I ran PBEsol calculations in GPAW for 10 crystals of space group Fm-3m that contain oxygen, and the table collects the resulting lattice parameter a, elastic constant C11 and formation energy.

```
crystal     a (Å)  C11 (GPa)  formation energy (eV/atom)
SrCaTi2O6  7.7488        360                       -3.20
NbAlPb2O6  7.8228        293                       -2.21
SrTi2PbO6  7.8232        334                       -2.79
K2NbSbO6   7.9383        387                       -2.14
K2TaNbO6   7.9723        433                       -2.67
Sr2YFeO6   8.0075        292                       -2.53
Ba2NiWO6   8.0221        226                       -2.35
Ba2ZnWO6   8.0966        196                       -2.52
Ba2TiPbO6  8.2425        270                       -2.48
Sr2SnPbO6  8.2744        276                       -1.98
```

The elastic constants C11 range from 196 GPa for Ba2ZnWO6 up to 433 GPa for K2TaNbO6. The elastic constant C11 and the lattice parameter a largely move against each other: the higher the one, the smaller the other, as a rule.

The rule does not hold for K2TaNbO6 compared with NbAlPb2O6. Its elastic constant C11 is higher (433 GPa versus 293 GPa), but its lattice parameter a is larger (7.9723 Å versus 7.8228 Å). The 3 crystals that contain barium average 231 GPa in elastic constant C11. The remaining ones average 339 GPa.